# Formation energy, Poisson's ratio and volume per atom for crystals of space group Fmmm: calculated values

The table below lists formation energy, Poisson's ratio and volume per atom for 7 crystals of space group Fmmm, all calculated with PET-MAD-S 1.6 in UPET.

```
crystal     formation energy (eV/atom)  Poisson's ratio  volume per atom (Å³)
WMo2                              0.00           0.2662                 15.87
NbW2Mo2                          -0.02           0.2830                 16.30
Nb3W2                            -0.02           0.3300                 17.26
NbMo2                            -0.04           0.2931                 16.45
VW2Si4Ge2                        -0.20           0.1691                 13.65
Cs2Pd2PtS4                       -0.92           0.3196                 27.21
Nb2F                             -1.17           0.3154                 15.93
```

For the Poisson's ratio, the extremes are Nb3W2 (0.3300) and VW2Si4Ge2 (0.1691). The Poisson's ratio and the volume per atom move in the same direction for most of these crystals, with a higher Poisson's ratio generally meaning a larger volume per atom. Look at Nb3W2 and Cs2Pd2PtS4 to see that the rule is not strict: Nb3W2 has a higher Poisson's ratio (0.3300 against 0.3196), but a smaller volume per atom (17.26 Å³ against 27.21 Å³). For Cs2Pd2PtS4 the Poisson's ratio is 0.3196, for Nb2F it is 0.3154, which is nearly the same. The volume per atom, however, is 27.21 Å³ for Cs2Pd2PtS4 and 15.93 Å³ for Nb2F.